Effective hole mass, static permittivity and Debye temperature of crystals of 5 elements

This covers 11 crystals of 5 elements. For each one the table gives effective hole mass, static permittivity and Debye temperature, calculated with PBEsol in VASP.

```
crystal,structure,hole mass (mₑ),static relative permittivity,elastic Debye temperature (K)
YScAlInN4,P2/m,0.813,38,634
HfSiGeSnO8,Pm,1.714,16,625
ScAlGaInO6,Cm,2.093,11,528
MgHfZnSnO6,R3,2.597,17,511
Zn3Al3As2PS3,Cm,0.300,10,387
BaMgAg2P2O8,P-3m1,1.552,15,367
ZnAlCdAgS4,I-4,0.526,9,281
Mg2ZnCdSeS3,Amm2,0.459,8,275
Mg2ZnCdSe2S2,Cmm2,0.413,8,256
K3NaTeSeO6,P3,1.947,9,249
Ba2BiSbCl2O4,Amm2,3.088,12,235
```

Compare YScAlInN4 and HfSiGeSnO8. Their Debye temperatures are close, 634 K and 625 K. Their static permittivities, 38 and 16, are clearly apart. If you sort by Debye temperature, the static permittivity mostly rises along with it. A higher Debye temperature tends to mean a higher static permittivity. Compare ZnAlCdAgS4 with Ba2BiSbCl2O4. ZnAlCdAgS4 has a higher Debye temperature (281 K against 235 K). Its static permittivity, though, is lower: 9 against 12.